C-axis Drude plasma energy, linear thermal expansion coefficient at 300 K, bulk modulus and entropy at 298 K of crystals of space group P4/mmm

The c-axis Drude plasma energy, linear thermal expansion coefficient at 300 K, bulk modulus and entropy at 298 K of 8 crystals of space group P4/mmm are given in the table. All of them were obtained from calculations with PBEsol in VASP.

```
crystal  c-axis Drude plasma energy (eV)  linear thermal expansion at 300 K (×10⁻⁶/K)  bulk modulus (GPa)  entropy at 298 K (J/(K·mol of atoms))
CaPb                               3.536                                         24.2               38.04                                   47.2
TaAl3                              4.768                                         12.1              113.54                                   28.5
CuRh                               5.850                                         10.7              220.27                                   33.3
AlCuPt2                            4.920                                          9.8              222.34                                   33.8
ZrTiC2                             3.407                                          6.3              242.70                                   15.0
ZrTaC2                             6.556                                          5.6              288.66                                   18.4
TaNbMo2                            8.121                                          5.5              242.01                                   30.5
HfTaC2                             6.882                                          5.4              300.74                                   19.8
```

As a rough guide, the crystals whose linear thermal expansion coefficient at 300 K is larger are mostly the ones whose bulk modulus is lower. An example that does not fit is ZrTiC2, whose linear thermal expansion coefficient at 300 K of 6.3 ×10⁻⁶/K is larger than the 5.5 ×10⁻⁶/K of TaNbMo2, while its bulk modulus, at 242.70 GPa, is higher than the 242.01 GPa of TaNbMo2.

The linear thermal expansion coefficient at 300 K is largest for CaPb (24.2 ×10⁻⁶/K) and smallest for HfTaC2 (5.4 ×10⁻⁶/K). The 3 crystals that contain carbon have a mean linear thermal expansion coefficient at 300 K of 5.8 ×10⁻⁶/K, the others one of 12.5 ×10⁻⁶/K.